## Crystals that contain silicon, volume per atom, density and formation energy

Below are volume per atom, density and formation energy for 9 crystals that contain silicon. The values were computed with rSCAN, using VASP. Mean atomic mass: from the formula, not from the calculations.

```
crystal     structure  volume per atom (Å³)  mean atomic mass (u)  density (g/cm³)  formation energy (eV/atom)
SiGe3            P3m1                 22.16                 61.49              4.6                       0.031
Si2Ge        I4_1/amd                 20.94                 42.93              3.4                       0.020
HfWSi            I4mm                 16.65                130.14             13.0                      -0.227
SiP2             Pa-3                 15.55                 30.01              3.2                      -0.140
Ti2SiGe          Cmmm                 15.22                 49.11              5.4                      -0.507
PtIrSi2          Pmm2                 14.05                110.87             13.1                      -0.546
NiPtSi   half-Heusler                 13.87                 93.95             11.2                      -0.607
MoSi2          P6_222                 13.34                 50.71              6.3                      -0.431
HfSiC2            R3m                 13.05                 57.65              7.3                      -0.164
```

As a tendency, density is lower in crystals whose formation energy is higher. Compare SiGe3 and SiP2: formation energy 0.031 eV/atom against -0.140 eV/atom, density 4.6 g/cm³ against 3.2 g/cm³. Here the higher formation energy comes with a density that is higher. The formation energy of SiGe3, 0.031 eV/atom, is the highest in the table. That of NiPtSi, -0.607 eV/atom, is the lowest.